Calculated shear modulus and band gap of crystals that contain indium

The following table contains the shear modulus and band gap of 8 crystals that contain indium. All values are calculated, using r2SCAN+D3(BJ) in GPAW.

```
crystal	shear modulus (GPa)	band gap (eV)
LiInS2 (I-42d)	17.6	2.7
LiInTe2 (I-42d)	11.9	2.0
InP (wurtzite)	34.2	1.2
InS (R-3m)	17.1	1.2
LaInTe3 (P3m1)	12.1	0.7
AlIn3Sb4 (Pmm2)	25.4	0.6
Li3In (Fm-3m)	16.8	0.0
LiIn (CsCl type)	24.0	0.0
```

The table does not suggest any clear connection between the band gap and the shear modulus.